# Comparing crystals of space group Cmc2_1 that contain phosphorus by density, lattice parameter c and band gap

The table below lists the density, lattice parameter c and band gap of 11 crystals of space group Cmc2_1 that contain phosphorus, all calculated with PBEsol in GPAW.

```
crystal,density (g/cm³),c (Å),band gap (eV)
WP2,9.4,4.9600,0.00
MoAsP,7.2,5.1195,0.00
MoP2,6.1,4.9571,0.00
GaIn2P3,4.6,6.6470,0.95
BaSrCuP2,4.4,7.4102,0.00
Al3Sb2P,3.8,6.8591,1.24
AlGa2P3,3.5,6.3637,1.51
Al3As2P,3.3,6.5073,1.70
Al3PN2,3.0,5.3449,2.42
Al2GaP3,2.9,6.3561,1.60
Si2P2S,2.5,5.9022,1.22
```

As a general pattern, the band gap tends to be smaller where the density is higher. Some crystals may not follow it. Exceptions do occur, such as Al3As2P compared with Si2P2S. With 3.3 g/cm³ against 2.5 g/cm³, Al3As2P has the higher density, but its band gap (1.70 eV) is larger than that of Si2P2S (1.22 eV). A quick scan shows that the density ranges from 2.5 g/cm³ for Si2P2S up to 9.4 g/cm³ for WP2. Of the crystals listed, 5 contain aluminium. Their mean density is 3.3 g/cm³, while the others have a mean of 5.7 g/cm³.